### Crystals of space group Cmcm: density and volume per atom

Using r2SCAN+rVV10 as implemented in VASP, the density and volume per atom were calculated for 8 crystals of space group Cmcm. The results are shown below. The mean atomic mass is not a result of the calculations. It follows directly from the chemical formula.

```json
[
  {"crystal": "CrB", "density (g/cm³)": 6.4, "volume per atom (Å³)": 8.2, "mean atomic mass (u)": 31.4},
  {"crystal": "WB", "density (g/cm³)": 15.7, "volume per atom (Å³)": 10.3, "mean atomic mass (u)": 97.3},
  {"crystal": "V3Ru", "density (g/cm³)": 8.0, "volume per atom (Å³)": 13.1, "mean atomic mass (u)": 63.5},
  {"crystal": "Pb3SO6", "density (g/cm³)": 7.2, "volume per atom (Å³)": 17.3, "mean atomic mass (u)": 75.0},
  {"crystal": "TiSe5", "density (g/cm³)": 5.0, "volume per atom (Å³)": 24.4, "mean atomic mass (u)": 73.8},
  {"crystal": "PbS", "density (g/cm³)": 7.7, "volume per atom (Å³)": 25.9, "mean atomic mass (u)": 119.6},
  {"crystal": "PbSe", "density (g/cm³)": 8.3, "volume per atom (Å³)": 28.5, "mean atomic mass (u)": 143.1},
  {"crystal": "PbTe", "density (g/cm³)": 8.2, "volume per atom (Å³)": 34.0, "mean atomic mass (u)": 167.4}
]
```

The volume per atom ranges from 8.2 Å³ for CrB up to 34.0 Å³ for PbTe. If we order the crystals by volume per atom, the mean atomic mass mostly increases along the list as well. Not every pair follows this. Although TiSe5 has a larger volume per atom than WB (24.4 Å³ against 10.3 Å³), its mean atomic mass is lower (73.8 u against 97.3 u). Going down the group, the volume per atom rises at each step: PbS 25.9 Å³, PbSe 28.5 Å³, PbTe 34.0 Å³. A mean volume per atom of 26.4 Å³ is found for the 4 crystals that contain lead, and one of 14.0 Å³ for the rest.